Calculations with LDA in Quantum ESPRESSO 7.5 gave the band gaps shown here. The set covers 10 crystals that contain gallium. The input structures had been relaxed with PBE first. The column of mean atomic mass needs no calculation. The formula fixes it.

```
crystal       structure  band gap (eV)  mean atomic mass (u)
GaSb        zinc blende           0.00                  95.7
Ga4Sb2AsP            Cm           0.00                  78.5
GaCo2As            P2_1           0.00                  65.6
MnGa             P4/mmm           0.00                  62.3
Ga6AsP5              R3           0.98                  54.0
Al2GaInN4           I-4           1.92                  36.8
Nb3Al2GaN8           Pm           1.65                  36.7
Al2GaInO6            Cm           2.54                  33.5
Al2Ga3N5          I-4m2           2.31                  33.3
AlGaO3             R-3c           2.79                  28.9
```

In most cases, where the band gap is larger, the mean atomic mass is lower. Compare Al2GaInN4 and Nb3Al2GaN8. Al2GaInN4 has the larger band gap, 1.92 eV against 1.65 eV. Its mean atomic mass, 36.8 u, is still higher than the 36.7 u of Nb3Al2GaN8. Among the 5 crystals that contain aluminium, the mean band gap is 2.24 eV. Among the others it is 0.20 eV. LDA usually gives band gaps that are smaller than measured values.